# Films with (100) faces: density of states near the Fermi level, work function and surface energy

Calculations with PBE in SIESTA provided the density of states near the Fermi level, work function and surface energy of 12 films with (100) faces, which are summarized in the table below.

\begin{tabular}{lrrrrr}
\hline
crystal & crystal structure & film & DOS within 0.2 eV of the Fermi level (states/eV per atom) & work function (eV) & surface energy (J/m²) \\
\hline
TiAg(100) & P4/nmm & 10.2 Å & 0.8 & 3.2 & 1.74 \\
RhIrO4(100) & Cmmm & 9.6 Å & 0.7 & 6.1 & 1.67 \\
CoGe(100) & C2/m & 11.6 Å & 0.7 & 4.2 & 1.79 \\
Ta4NiRu(100) & I422 & 6.3 Å & 1.0 & 3.4 & 2.88 \\
CoNiSi(100) & Pmn2\_1 & 7.4 Å & 1.1 & 4.7 & 2.45 \\
InAu3(100) & Pmmn & 9.6 Å & 0.4 & 4.8 & 0.81 \\
Y3Ag2(100) & P4/mbm & 12.5 Å & 1.1 & 2.8 & 1.10 \\
ZrHfN(100) & Pmn2\_1 & 6.6 Å & 0.8 & 2.6 & 2.38 \\
Al6Co(100) & C2/m & 4.3 Å & 0.7 & 4.0 & 1.34 \\
NiRuGe2(100) & P2\_1 & 9.5 Å & 0.6 & 4.3 & 1.47 \\
CoSbO4(100) & I-4m2 & 7.8 Å & 0.4 & 5.4 & 0.73 \\
CoPtSiGe(100) & P2\_1 & 14.4 Å & 0.6 & 4.6 & 0.78 \\
\hline
\end{tabular}

The highest surface energy in the table belongs to Ta4NiRu(100), at 2.88 J/m², and the lowest to CoSbO4(100), at 0.73 J/m². There is a general tendency for the density of states near the Fermi level to be higher in crystals whose surface energy is higher. Not every pair follows the rule. For CoGe(100) the surface energy is 1.79 J/m² and for Y3Ag2(100) it is 1.10 J/m², yet the density of states near the Fermi level of CoGe(100) (0.7 states/eV per atom) is lower than that of Y3Ag2(100) (1.1 states/eV per atom). Averaged over the 3 crystals that contain nickel, the surface energy is 2.27 J/m². For the remaining crystals the average is 1.37 J/m².